## Calculated minimum direct gaps of crystals that contain barium

The table lists the minimum direct gaps of 8 crystals that contain barium, calculated with rVV10 in Quantum ESPRESSO. All calculations use crystal structures relaxed previously with PBE. Unlike the other columns, the mean atomic mass follows directly from each formula.

```
crystal     structure  mean atomic mass (u)  minimum direct gap (eV)
BaSn2PbO6       I-42m                 67.79                      1.3
Ba2CaMoO6        I4/m                 50.67                      2.2
BaSrHfTiO6       Pmmm                 54.73                      2.4
Ba2CaWO6         I4/m                 59.46                      2.9
Ba2CaTeO6        I4/m                 53.83                      3.0
BaSrZr2O6      P4/mmm                 50.34                      3.5
Ba2CaHf3O9       Amm2                 66.28                      4.0
BaCl2            Pnma                 69.41                      5.0
```

Here the minimum direct gap shows no consistent relation to the mean atomic mass.